**How crystals of space group I4/mmm compare: density, volume per atom, band gap and formation energy**

Here are 9 crystals of space group I4/mmm with their density, volume per atom, band gap and formation energy. None of these numbers were measured. They come from vdW-DF calculations run in SIESTA.

```
crystal  density (g/cm³)  volume per atom (Å³)  band gap (eV)  formation energy (eV/atom)
Ti2VN3               5.4                   9.7            0.0                     -1.7060
Hf4NbN5             12.2                  11.9            0.0                     -1.7669
Sr2AgO4              5.2                  15.9            0.0                     -1.8296
Hf4TiN5             11.8                  11.7            0.0                     -1.9079
ZrHf4N5             11.9                  12.2            0.0                     -1.9134
ZrPb2O4              8.1                  16.6            2.0                     -2.3143
Zr2N2O               4.1                  18.5            1.6                     -2.3963
Ca2ZrO4              3.7                  15.0            3.1                     -3.4612
Ba2ZrO4              5.7                  17.9            3.1                     -3.5251
```

At the top for volume per atom stands Zr2N2O, with 18.5 Å³. At the bottom stands Ti2VN3, with 9.7 Å³. As a rule, the volume per atom goes down as the formation energy goes up. It is a tendency, not a law. Sr2AgO4 and ZrHf4N5 go against the trend. The formation energy is -1.8296 eV/atom for Sr2AgO4 and -1.9134 eV/atom for ZrHf4N5. But the volume per atom is 15.9 Å³ for Sr2AgO4 and 12.2 Å³ for ZrHf4N5, so it is larger for Sr2AgO4. Likewise, compare ZrPb2O4 with Ca2ZrO4. The formation energy is -2.3143 eV/atom for ZrPb2O4 and -3.4612 eV/atom for Ca2ZrO4. The volume per atom is 16.6 Å³ for ZrPb2O4 and 15.0 Å³ for Ca2ZrO4. Here the crystal with the higher formation energy has the volume per atom that is larger. Group the crystals by whether they contain oxygen. The 5 that do have a mean volume per atom of 16.8 Å³. The others have 11.4 Å³.